# Calculated density, volume per atom, effective electron mass and formation energy across crystals that contain oxygen

The table below lists the density, volume per atom, effective electron mass and formation energy of 7 crystals that contain oxygen, all calculated with LDA in GPAW 26.7.0.

| crystal | structure | density (g/cm³) | volume per atom (Å³) | electron mass (mₑ) | formation energy (eV/atom) |
|---|---|---|---|---|---|
| NbAlO4 | P2/c | 5.23 | 9.7 | 1.303 | −3.2266 |
| LaScO3 | P3m1 | 5.86 | 13.1 | 1.007 | −3.6774 |
| Si2GeO6 | C2 | 3.33 | 12.5 | 0.514 | −2.6362 |
| LuAsO4 | I4_1/amd | 7.07 | 12.3 | 0.415 | −2.6254 |
| MgGeO3 | R-3 | 5.05 | 9.5 | 0.351 | −2.5051 |
| Zr2SnPbO6 | Pmm2 | 7.28 | 13.8 | 0.344 | −2.7889 |
| HfSnO3 | cubic perovskite | 8.49 | 13.5 | 0.241 | −2.6838 |

On the whole, volume per atom and density go together here: where the volume per atom is larger, the density is usually higher too. Exceptions exist. For Si2GeO6, the volume per atom is 12.5 Å³ and the density 3.33 g/cm³, for NbAlO4 they are 9.7 Å³ and 5.23 g/cm³, so the volume per atom of Si2GeO6 is larger while its density is lower. For reference, density equals mean atomic mass over volume per atom. Taking u and Å³ as units, a factor of 1.6605 turns the ratio into g/cm³. At the top end of the density range sits HfSnO3 with 8.49 g/cm³, and at the bottom end sits Si2GeO6 with 3.33 g/cm³.